For 10 crystals of space group R3m, we calculated the band gaps using HSE06 as implemented in VASP, and the results are collected here. Structural relaxation was done separately, with PBEsol. Mean atomic masses are taken from the chemical formulas rather than from the calculations.

| crystal | band gap (eV) | mean atomic mass (u) |
|---|---|---|
| TiCdSb2 | 0.000 | 101 |
| GaIn3As2P2 | 0.902 | 78 |
| LuScO3 | 4.753 | 54 |
| Ge2SnN4 | 2.237 | 46 |
| YAl2InN4 | 2.300 | 39 |
| SbAs | 0.000 | 98 |
| Al2Ga3Sb5 | 1.066 | 87 |
| Mg3Hg2SeS4 | 1.117 | 68 |
| CdSnSbP | 0.576 | 96 |
| Ba3TiMoO8 | 4.221 | 53 |

On average, the band gap is 0.410 eV for the 4 crystals that contain antimony and 2.588 eV for the others. Crystals with a larger band gap tend to have a lower mean atomic mass. Compare LuScO3 and Ge2SnN4: the band gap is larger for LuScO3 (4.753 eV against 2.237 eV), while the mean atomic mass of LuScO3 is higher (54 u against 46 u).